Maximum shift of a host atom and density of states near the Fermi level computed for point defects in crystals that contain nitrogen

Calculations with r2SCAN in the unnamed plane-wave code give the maximum shift of a host atom and density of states near the Fermi level of the 18 point defects in crystals that contain nitrogen shown in the table.

```
crystal     crystal structure                                                                      defect  max. shift of a host atom (Å)  DOS within 0.4 eV of the Fermi level (states/eV per atom)
Al2Ga4PN5                P3m1                                  Al vacancy (next to 1 N), cell of 35 atoms                          0.656                                                        0.1
In6PN5                   P3m1                                   N vacancy (site 3 of 5), cell of 35 atoms                          0.586                                                        0.1
NbN                   WC type  N interstitial, −0.5% biaxial strain in the (0001) plane, cell of 37 atoms                          0.624                                                        0.1
Zr2Hf3N5                 R-3m                                  Hf vacancy (site 2 of 2), cell of 29 atoms                          0.116                                                        0.2
Ti4C3N                  Pm-3m                                            C interstitial, cell of 33 atoms                          0.430                                                        0.2
Zr2HfN3                    Cm                                   N vacancy (site 1 of 6), cell of 35 atoms                          0.086                                                        0.3
Zr7HfN8                  C2/m                                            H interstitial, cell of 33 atoms                          0.130                                                        0.3
Hf2Ti4C3N3                 Cm                                   C vacancy (site 3 of 3), cell of 23 atoms                          0.111                                                        0.3
TiNbCN                   C2/m                                           N-on-C antisite, cell of 32 atoms                          0.034                                                        0.3
MoN                    P6_3mc                                            O interstitial, cell of 49 atoms                          0.417                                                        0.3
Ti5SnN6                  C2/m                                  Ti vacancy (site 3 of 3), cell of 23 atoms                          0.165                                                        0.4
ZrHfTi2N4               I-4m2                                  Ti vacancy (site 2 of 2), cell of 31 atoms                          0.104                                                        0.4
HfWCN                    P3m1                                                 N vacancy, cell of 35 atoms                          0.035                                                        0.4
ZrTiNbN3                 Imm2                                   N vacancy (site 1 of 3), cell of 29 atoms                          0.062                                                        0.4
Ta4Nb4CN3                P3m1                                   N vacancy (site 1 of 3), cell of 47 atoms                          0.028                                                        0.5
WMoN2                    P3m1                                                Mo vacancy, cell of 35 atoms                          0.297                                                        0.5
Zr2TaNb5N5               Pmm2                                   N vacancy (site 4 of 5), cell of 25 atoms                          0.081                                                        0.6
Ti6NO                   P-31c                                                 O vacancy, cell of 63 atoms                          0.025                                                        0.6
```

Of all entries, the Al vacancy in Al2Ga4PN5 has the largest maximum shift of a host atom (0.656 Å) and the O vacancy in Ti6NO the smallest (0.025 Å). As a rule, though not without exception, a crystal with a higher density of states near the Fermi level has a smaller maximum shift of a host atom. An exception: the Mo vacancy in WMoN2 has a higher density of states near the Fermi level than the N-on-C antisite in TiNbCN (0.5 states/eV per atom and 0.3 states/eV per atom), but the maximum shift of a host atom of the Mo vacancy in WMoN2, 0.297 Å, is larger than that of the N-on-C antisite in TiNbCN, 0.034 Å.